**Computed values of density of states near the Fermi level and work function for films that contain aluminium**

Calculations with PW91 in VASP 6.6.1 were carried out for 12 films that contain aluminium, and the resulting density of states near the Fermi level and work function are tabulated below. The calculations were performed on structures previously relaxed with PBEsol.

\begin{tabular}{lrrrr}
\hline
crystal & crystal structure & film & DOS within 0.2 eV of the Fermi level (states/eV per atom) & work function (eV) \\
\hline
AlAg(11-20) & R-3m & 10.2 Å & 0.4 & 4.30 \\
AlCoAgIr(110) & – & 8 Å, Ag at the surface & 1.0 & 4.83 \\
SrAlGa(11-20) & P-6m2 & 10.9 Å & 0.9 & 3.71 \\
AlPt4Si3(100) & – & 11 Å, Al at the surface & 0.5 & 4.33 \\
Al2RhRu(110) & – & 10 Å, Al at the surface & 0.6 & 4.76 \\
MnAl2ReSn2(001) & P-4m2 & 18.3 Å & 0.4 & 4.59 \\
V2ZnAl(110) & P4/mmm & 9.1 Å & 0.8 & 4.14 \\
AlCuRu2(100) & Pmn2\_1 & 6.5 Å & 0.8 & 4.83 \\
Al6Rh5Ru5Ge4(110) & – & 10 Å, Ge at the surface & 0.5 & 4.82 \\
Al2CoCu(100) & Pmn2\_1 & 8.3 Å & 0.4 & 4.60 \\
Al2CoIr(110) & – & 8 Å, Al at the surface & 0.6 & 4.97 \\
ZnAl2Ga2Pt(010) & R3m & 8.4 Å & 0.5 & 4.43 \\
\hline
\end{tabular}

If the crystals are sorted by density of states near the Fermi level, the values of work function show no recognisable trend. Of the crystals listed, Al2CoIr(110) has the largest work function (4.97 eV), while SrAlGa(11-20) has the smallest work function (3.71 eV). The table may be divided into the 3 crystals that contain ruthenium and the others. The mean work function is 4.80 eV in the first group and 4.43 eV in the second.